**Table of calculated ionisation energy and minimum direct gap for films that contain germanium**

This section reports calculated ionisation energy and minimum direct gap for 10 films that contain germanium. All values were obtained with PBE as implemented in VASP.

```
crystal	crystal structure	film	ionisation energy (eV)	minimum direct gap (eV)
SiGeO4(010)	Cmmm	15.5 Å	7.681	2.151
Si4GeSn(100)	Imm2	8.1 Å, H-capped	4.487	0.932
Si2Ge(100)	C2/m	17.7 Å, H-capped	4.535	0.886
Si5Ge(11-20)	P3m1	3.9 Å, H-capped	5.100	2.130
Ge2N2O(110)	–	9 Å, N at the surface	6.817	1.848
Ge2Sn(11-20)	P-3m1	6.4 Å, H-capped	4.688	1.137
GeO2(100)	rutile	15.6 Å	8.228	1.627
Sc2GeTe4(100)	I-4m2	8.9 Å	4.763	0.686
Ge4Sn(100)	C2/m	6.1 Å, H-capped	4.783	1.092
BeGeAs2(11-20)	R3m	3.9 Å	5.341	1.313
```

The minimum direct gap ranges from 0.686 eV for Sc2GeTe4(100) to 2.151 eV for SiGeO4(010). As a rule, the crystals whose minimum direct gap is larger are also those whose ionisation energy is higher. The tendency is not without exceptions. The tendency does not hold for Si4GeSn(100) and Sc2GeTe4(100): with 0.932 eV the minimum direct gap of Si4GeSn(100) is larger than the 0.686 eV of Sc2GeTe4(100), while the ionisation energy of Si4GeSn(100), 4.487 eV, is lower than that of Sc2GeTe4(100), 4.763 eV. Dividing the table into the 3 crystals that contain oxygen and the remainder gives mean minimum direct gaps of 1.875 eV and 1.168 eV, respectively.